This page collects the density and mean nearest-neighbour distance of 10 crystals that contain gold, as calculated with PBEsol in GPAW 26.7.0. The mean atomic mass depends only on the formula, so it is not an outcome of the calculations.

\begin{tabular}{lrrr}
\hline
crystal & mean atomic mass (u) & density (g/cm³) & mean nearest-neighbour distance (Å) \\
\hline
AuPd (P-3m1) & 151.7 & 15.7 & 2.71 \\
Au8S (F-43m) & 178.6 & 15.3 & 2.59 \\
Ag5Au3 (Pm) & 141.3 & 13.9 & 2.86 \\
Ni4Au5Sn3 (P3m1) & 131.3 & 13.6 & 2.63 \\
In4CuAu (I422) & 120.0 & 9.8 & 2.81 \\
InAuTeSe (P4mm) & 129.6 & 9.0 & 2.77 \\
AuSi2N3 (Cmc2\_1) & 49.2 & 7.3 & 1.82 \\
InAuSe2 (P-4m2) & 117.4 & 7.2 & 2.59 \\
NaAuTe4 (P2/c) & 121.7 & 6.6 & 2.75 \\
InAuS3 (Cc) & 81.6 & 5.9 & 2.40 \\
\hline
\end{tabular}

The density ranges from 5.9 g/cm³ for InAuS3 up to 15.7 g/cm³ for AuPd. Crystals with a higher mean atomic mass mostly show a higher density as well, with some exceptions. One exception is NaAuTe4 against AuSi2N3: NaAuTe4 has the higher mean atomic mass (121.7 u against 49.2 u), yet its density is lower, at 6.6 g/cm³ compared with 7.3 g/cm³. The lower density of NaAuTe4 comes from the room its atoms take up. They occupy 30.72 Å³ each, compared with 11.18 Å³ in AuSi2N3, which more than offsets their greater mass. Ni4Au5Sn3 and InAuTeSe have almost the same mean atomic mass (131.3 u and 129.6 u), but their density differs clearly: 13.6 g/cm³ against 9.0 g/cm³. The mean density is 8.0 g/cm³ for the 4 crystals that contain indium and 12.1 g/cm³ for all the others.